## Crystals that contain bromine and their minimum direct gap, mean nearest-neighbour distance and density

For 10 crystals that contain bromine, the minimum direct gap, mean nearest-neighbour distance and density were calculated with r2SCAN. The calculations were run in VASP, and the results are collected in the table below. Mean atomic masses are taken from the formula of each crystal.

| crystal | structure | mean atomic mass (u) | minimum direct gap (eV) | mean nearest-neighbour distance (Å) | density (g/cm³) |
|---|---|---|---|---|---|
| BBr3 | P6_3/m | 62.6 | 0.9 | 2.37 | 3.54 |
| CaBr2 | Pnnm | 66.6 | 5.2 | 2.90 | 3.34 |
| CaBr2 | fluorite | 66.6 | 4.4 | 3.09 | 3.65 |
| CuBr | rock salt | 71.7 | 1.8 | 2.68 | 6.22 |
| CsYBr2Cl2 | R3m | 75.4 | 4.6 | 2.91 | 3.64 |
| KInBr2 | P-3m1 | 78.4 | 3.1 | 3.31 | 3.57 |
| RbIn2AgBr8 | P-1 | 88.5 | 1.3 | 2.72 | 4.65 |
| InBr3 | P6_3/m | 88.6 | 2.6 | 2.73 | 4.09 |
| K2PtI3Br | Amm2 | 104.8 | 1.4 | 2.81 | 4.34 |
| Hg2IBr | I4mm | 152.0 | 2.6 | 2.63 | 7.26 |

Crystals with a higher density tend to have a higher mean atomic mass as well. The tendency does not hold for CuBr and InBr3: CuBr has the higher density, 6.22 g/cm³ against 4.09 g/cm³, but a lower mean atomic mass, 71.7 u against 88.6 u.

The heavier atoms of InBr3 would, taken alone, make it denser than CuBr. Its atoms, however, take up more room. The volume per atom is 36.03 Å³ for InBr3 and 19.16 Å³ for CuBr. Since density is mean atomic mass over volume per atom, this difference decides the outcome. CaBr2 (fluorite) and KInBr2 likewise do not follow the tendency. With 3.65 g/cm³, CaBr2 (fluorite) has a higher density than KInBr2, which reaches 3.57 g/cm³. The mean atomic mass of CaBr2 (fluorite) is nonetheless lower, at 66.6 u against 78.4 u. The density ranges from 3.34 g/cm³ for CaBr2 (Pnnm) to 7.26 g/cm³ for Hg2IBr.